## Calculated minimum direct gap, maximum zone-centre phonon frequency without LO shift and shear modulus of crystals of three elements

We calculate the minimum direct gap, maximum zone-centre phonon frequency without LO shift and shear modulus of 12 crystals of three elements with PBEsol in Quantum ESPRESSO 7.5, and the following table reports the results.

```
crystal,minimum direct gap (eV),"max. phonon at Γ, no LO shift (cm⁻¹)",shear modulus (GPa)
Ga3AlN4 (P-43m),2.3,694.5,108.01
AlGa2As3 (I-4m2),0.8,373.9,41.80
ScPO4 (I4_1/amd),5.0,1063.1,84.28
AlInS3 (P6_3/mmc),1.1,452.8,32.75
NbAlO4 (P2/c),3.4,830.2,91.04
SrWS4 (I4_1/a),1.1,475.0,11.67
LiBiO3 (R3c),0.9,609.8,65.67
CaGeO3 (R-3c),2.9,795.1,33.74
BPC2 (P222_1),0.6,1018.1,264.38
Si3SnO8 (Immm),3.6,913.1,148.70
CaClF (P4/nmm),5.5,339.4,29.68
TiInAu (half-Heusler),0.8,199.4,46.16
```

Crystals with a higher maximum zone-centre phonon frequency without LO shift mostly have a higher shear modulus as well. Compare SrWS4 with TiInAu. The maximum zone-centre phonon frequency without LO shift of SrWS4 is higher (475.0 cm⁻¹ against 199.4 cm⁻¹), while its shear modulus is lower (11.67 GPa against 46.16 GPa). Among these crystals, ScPO4 has the highest maximum zone-centre phonon frequency without LO shift, 1063.1 cm⁻¹, and TiInAu the lowest, 199.4 cm⁻¹. The 5 crystals that contain oxygen have a mean maximum zone-centre phonon frequency without LO shift of 842.3 cm⁻¹, the others one of 507.6 cm⁻¹.